The table below lists the minimum optical phonon frequency, maximum zone-centre phonon frequency without LO shift, density and mean nearest-neighbour distance of 12 crystals of three elements, all calculated with PBE in CP2K.

```
crystal                min. optical phonon at Γ (cm⁻¹)  max. phonon at Γ, no LO shift (cm⁻¹)  density (g/cm³)  mean nearest-neighbour distance (Å)
GeSnPb4 (P3m1)                                      19                                 157.9            7.152                                 2.90
Tl3BrCl2 (P-6m2)                                    24                                 150.4            5.847                                 3.29
TlBiS2 (R-3m)                                       39                                 230.9            7.050                                 2.97
MnCdS2 (P3m1)                                       53                                 290.8            3.965                                 2.46
AlIn2P3 (I-4m2)                                     65                                 399.7            3.936                                 2.49
In2CS (R3m)                                         66                                 507.9            5.225                                 2.31
Al2CuAg (Heusler)                                   87                                 213.3            6.086                                 2.71
KNbS3 (R3m)                                         90                                 389.1            3.099                                 2.52
Al2CuIr (P4/mmm)                                    99                                 379.5            9.487                                 2.60
TiNbO4 (Cmmm)                                      113                                 630.8            4.986                                 2.01
MnNiSb (half-Heusler)                              171                                 228.4            7.417                                 2.58
TiNbC2 (P4/mmm)                                    258                                 602.4            6.378                                 2.20
```

As a rule of thumb for this table, the mean nearest-neighbour distance is smaller in crystals whose maximum zone-centre phonon frequency without LO shift is higher. TlBiS2 and Al2CuAg go against this. Although TlBiS2 has the higher maximum zone-centre phonon frequency without LO shift of the two, 230.9 cm⁻¹ against 213.3 cm⁻¹, its mean nearest-neighbour distance is larger, 2.97 Å against 2.71 Å.

Among the crystals that contain niobium, 3 in all, the mean maximum zone-centre phonon frequency without LO shift is 540.8 cm⁻¹, while the remaining crystals average 284.3 cm⁻¹. TiNbO4 has the highest maximum zone-centre phonon frequency without LO shift here, 630.8 cm⁻¹, while Tl3BrCl2 has the lowest maximum zone-centre phonon frequency without LO shift, 150.4 cm⁻¹.

With PBE, we expect volumes that are slightly too large and, as a result, densities that are slightly too low.